Minimum direct gaps for a set of crystals with the rock-salt structure

The table below lists the minimum direct gaps of 17 crystals with the rock-salt structure, which we calculate with HSE06@PBE in GPAW. For the structures, we rely on a prior relaxation with PBEsol. We take the mean atomic mass directly from the formula rather than from the calculations.

| crystal | mean atomic mass (u) | minimum direct gap (eV) |
|---|---|---|
| LiF | 13.0 | 11.440 |
| MgO | 20.2 | 6.465 |
| LiCl | 21.2 | 7.834 |
| KF | 29.0 | 8.446 |
| KCl | 37.3 | 6.524 |
| GaN | 41.9 | 3.884 |
| LiBr | 43.4 | 6.294 |
| RbF | 52.2 | 7.980 |
| KBr | 59.5 | 5.588 |
| CaSe | 59.5 | 4.118 |
| LiI | 66.9 | 5.460 |
| KI | 83.0 | 4.910 |
| CsCl | 84.2 | 6.351 |
| GeTe | 100.1 | 0.355 |
| CsBr | 106.4 | 5.559 |
| AgI | 117.4 | 3.580 |
| BaTe | 132.5 | 2.608 |

The minimum direct gap ranges from 0.355 eV for GeTe to 11.440 eV for LiF. In most cases, a crystal with a larger minimum direct gap has a lower mean atomic mass.

An exception is CsCl: its minimum direct gap of 6.351 eV is larger than that of GaN (3.884 eV), while its mean atomic mass of 84.2 u is higher than that of GaN (41.9 u). Although MgO and CsCl share almost the same minimum direct gap (6.465 eV and 6.351 eV), their mean atomic mass is clearly different, 20.2 u and 84.2 u.